# Crystals of space group Pmmm that contain ruthenium and their density, lattice parameter a and formation energy

Each row of the table is one of 9 crystals of space group Pmmm that contain ruthenium. The columns give the density, lattice parameter a and formation energy from PBEsol calculations. SIESTA 5.4.2 was used for all of them.

```
crystal     density (g/cm³)   a (Å)  formation energy (eV/atom)
Ba2NbRuO6             7.137  4.0495                      -2.704
NiPdPtRu             14.311  3.7609                       0.140
SrZrRuPbO6            7.444  4.0113                      -2.369
CoNiPtRu             13.870  3.5418                       0.107
TaNbRu2              12.702  3.0347                      -0.239
BaSrZrRuO6            6.438  4.0396                      -2.829
Ru3Mo                11.863  2.7008                       0.075
TaRu2W               15.581  2.8939                      -0.045
SrCaZrRuO6            5.424  3.9765                      -2.748
```

Ba2NbRuO6 has the largest lattice parameter a here, 4.0495 Å. Ru3Mo has the smallest, 2.7008 Å. A larger lattice parameter a usually means a lower formation energy in this table. The link is a tendency, not an exact one. Compare NiPdPtRu with TaRu2W. The lattice parameter a of NiPdPtRu is larger, 3.7609 Å against 2.8939 Å. But the formation energy of NiPdPtRu is higher, 0.140 eV/atom against -0.045 eV/atom.